## Minimum direct gaps, crystals of space group P3m1 that contain selenium

For 9 crystals of space group P3m1 that contain selenium, minimum direct gaps as calculated with PBEsol using Quantum ESPRESSO. Crystal structures relaxed with PBE+D3(BJ) before these calculations. The mean atomic mass is not calculated but taken from the formula.

```
crystal     mean atomic mass (u)  minimum direct gap (eV)
Mo2Te3Se                   108.9                     0.91
W2Se3S                     106.1                     1.33
HfSeS                       96.5                     1.52
Mo2TeSe3                    92.7                     1.11
Ga2In2Se3S                  79.8                     0.34
Mo2Se3S                     76.8                     0.96
WMo3Se3S5                   72.4                     1.40
Mo4Se3S5                    65.1                     1.29
SiSeS                       46.4                     1.38
```

In this table, mean atomic mass does not follow minimum direct gap in any clear way. Minimum direct gap is largest for HfSeS (1.52 eV) and smallest for Ga2In2Se3S (0.34 eV).